Calculated mean nearest-neighbour distance, density and formation energy for 9 crystals of space group P-3m1. Method: PBE. Code: VASP.

| crystal | mean nearest-neighbour distance (Å) | density (g/cm³) | formation energy (eV/atom) |
|---|---|---|---|
| YScV2O6 | 2.02 | 4.59 | -2.86 |
| Ti2Nb4C3 | 2.17 | 6.70 | -0.58 |
| NbAl2Ru3 | 2.62 | 8.66 | -0.64 |
| K2PtSi2 | 2.67 | 2.86 | -0.03 |
| TaAl5 | 2.84 | 5.16 | -0.02 |
| CdPb2S3 | 2.89 | 6.94 | -0.52 |
| BaSrMg4Bi4 | 3.09 | 5.68 | -0.61 |
| Pb3TeSe2 | 3.14 | 7.91 | -0.51 |
| Cs3BrCl2 | 3.65 | 3.90 | -1.91 |

Formation energy runs from -2.86 eV/atom for YScV2O6 up to -0.02 eV/atom for TaAl5. No clear link between mean nearest-neighbour distance and formation energy in this table.